Electron affinity and ionisation energy in a set of single layers

The 13 single layers in the table below are compared by their electron affinity and ionisation energy, which were computed with PySCF at the LDA level. The crystal structures used here had already been relaxed with r2SCAN+D3(BJ) before these calculations were carried out.

| crystal | electron affinity (eV) | ionisation energy (eV) |
|---|---|---|
| CaH2O2 | 0.55 | 5.002 |
| Sb2Te2Se | 4.73 | 5.301 |
| HgPbTe2 | 4.94 | 5.432 |
| Sb2S3 | 4.40 | 5.564 |
| IrBr3 | 3.90 | 5.605 |
| BiSbSe3 | 5.14 | 5.726 |
| ZrHf3Se8 | 5.32 | 5.790 |
| WMoS4 | 4.14 | 5.821 |
| ZrPtSn2Se8 | 5.63 | 5.891 |
| GaSe | 4.12 | 5.991 |
| BiI3 | 4.15 | 6.606 |
| PbI2 | 4.22 | 6.615 |
| ZrS2 | 5.59 | 6.698 |

The ionisation energy does not follow the electron affinity in any obvious pattern across this set of crystals. If the table is split into the 3 crystals that contain zirconium and the others, the mean electron affinity is 5.51 eV for the first group and 4.03 eV for the second.